**Mean nearest-neighbour distance and density for a set of crystals of space group P-3m1**

The mean nearest-neighbour distance and density given here for 11 crystals of space group P-3m1 were calculated, with r2SCAN as the method and GPAW as the code. Keep in mind that the mean atomic mass comes from the formula alone, not from the calculations.

```
crystal    mean nearest-neighbour distance (Å)  density (g/cm³)  mean atomic mass (u)
PdIr5                                   2.7026             20.6                   178
La3CdHg2                                3.3410              8.6                   155
PdPtTe2                                 2.7989             10.6                   139
Hf2VC3                                  2.2275             10.8                    74
GeSn2S3                                 2.8117              4.9                    68
Zr4SeC2S                                2.4340              6.5                    62
Zn3P2                                   2.4576              5.2                    52
Ti4AlInN2                               2.2912              5.5                    45
VMoN2                                   2.0922              7.8                    44
Si5Sn                                   2.4033              3.2                    43
Na2PdC2                                 1.9485              3.3                    35
```

The largest mean nearest-neighbour distance belongs to La3CdHg2, at 3.3410 Å. The smallest belongs to Na2PdC2, at 1.9485 Å. As a rule, the mean nearest-neighbour distance tends to be larger where the mean atomic mass is higher. An example that does not fit is Hf2VC3, whose mean atomic mass (74 u) is higher than that of Zn3P2 (52 u), although its mean nearest-neighbour distance (2.2275 Å) is smaller than that of Zn3P2 (2.4576 Å).